For 15 crystals of space group Cmmm, the density and mean nearest-neighbour distance were calculated with WC, using Quantum ESPRESSO, and the results are collected in the following table. Unlike the other columns, the mean atomic mass is obtained from the formula alone and was not calculated.

| crystal | density (g/cm³) | mean atomic mass (u) | mean nearest-neighbour distance (Å) |
|---|---|---|---|
| NbCoO4 | 5.9 | 35.97 | 1.91 |
| Al3Cu | 4.1 | 36.12 | 2.72 |
| TaNb | 12.8 | 136.93 | 2.84 |
| TiAl3 | 3.4 | 32.20 | 2.73 |
| TiNbSi2 | 5.5 | 49.24 | 2.57 |
| TiSi | 4.4 | 37.98 | 2.62 |
| Al3Ag | 4.8 | 47.20 | 2.83 |
| TaMo | 14.0 | 138.45 | 2.74 |
| TaW | 18.2 | 182.39 | 2.77 |
| Y3ZrN4 | 6.3 | 51.75 | 2.35 |
| TiTaSi2 | 7.9 | 71.25 | 2.56 |
| Sc2AlInN4 | 5.5 | 35.97 | 2.17 |
| Y3TiN4 | 6.0 | 46.33 | 2.28 |
| Y3HfN4 | 7.7 | 62.65 | 2.33 |
| Sc2GaInN4 | 6.1 | 41.31 | 2.19 |

If the crystals are compared pairwise, the one with the higher mean atomic mass mostly also has the higher density. If TiNbSi2 is compared with Sc2GaInN4, the tendency is seen to be reversed. The mean atomic mass of TiNbSi2 (49.24 u) is higher than that of Sc2GaInN4 (41.31 u), whereas its density (5.5 g/cm³) is lower than that of Sc2GaInN4 (6.1 g/cm³). Although the atoms of TiNbSi2 are heavier, TiNbSi2 is the less dense of the two. This is explained by the volume per atom: 14.99 Å³ for TiNbSi2 against 11.19 Å³ for Sc2GaInN4. Since density is mean atomic mass divided by volume per atom, the larger volume more than makes up for the heavier atoms. At one end of the range lies TaW, whose density of 18.2 g/cm³ is the highest in the table. At the other end lies TiAl3, with 3.4 g/cm³. A mean density of 13.2 g/cm³ is obtained for the 4 crystals that contain tantalum, and one of 5.4 g/cm³ for the rest. For Y3TiN4 6.0 g/cm³, Y3ZrN4 6.3 g/cm³, Y3HfN4 7.7 g/cm³, the density is seen to rise with each step down the group of the element that is varied.